This table gives calculated formation energy, density and refractive index at 589 nm of 12 crystals that contain selenium. The calculations were done with r2SCAN+rVV10 in VASP 6.6.1. The mean atomic mass needs no calculation, since it follows from each formula.

```
crystal,mean atomic mass (u),formation energy (eV/atom),density (g/cm³),refractive index at 589 nm
HgGeSe (P3m1),117,-0.0758,7.795,4.456
Bi3SbTe4Se2 (Pm),142,-0.3100,7.208,6.146
SnSe (Pnma),99,-0.4803,6.044,4.826
CuAgHgSiSe4 (I-4),89,-0.3141,6.249,2.896
ZnGeSe (P3m1),72,-0.0298,6.215,2.970
TiSe5 (Cmcm),74,-0.6482,5.028,2.515
Se2C (CdI2 type),57,1.4388,5.591,2.619
Se2C (Cmce),57,0.6735,3.319,3.044
ZnCuAgSiSe4 (I-4),73,-0.4331,5.399,3.090
TiSn3Se7S (Pm),82,-0.6484,5.462,3.220
CdGeSe (P3m1),88,-0.0487,6.486,3.045
WSe2 (P6_3/mmc),114,-0.6068,9.152,4.207
```

In general, the refractive index at 589 nm increases with the mean atomic mass, though not in every case. Compare CuAgHgSiSe4 and ZnCuAgSiSe4. With 89 u, the mean atomic mass of CuAgHgSiSe4 is higher than the 73 u of ZnCuAgSiSe4, yet its refractive index at 589 nm, 2.896, is lower than 3.090. TiSe5 and Se2C (Cmce) also run against the trend. The mean atomic mass of TiSe5 is higher (74 u against 57 u), but the refractive index at 589 nm of TiSe5, 2.515, is lower than the 3.044 found for Se2C (Cmce). The values ZnGeSe 2.970, CdGeSe 3.045, HgGeSe 4.456 show the refractive index at 589 nm rising at each step down the group.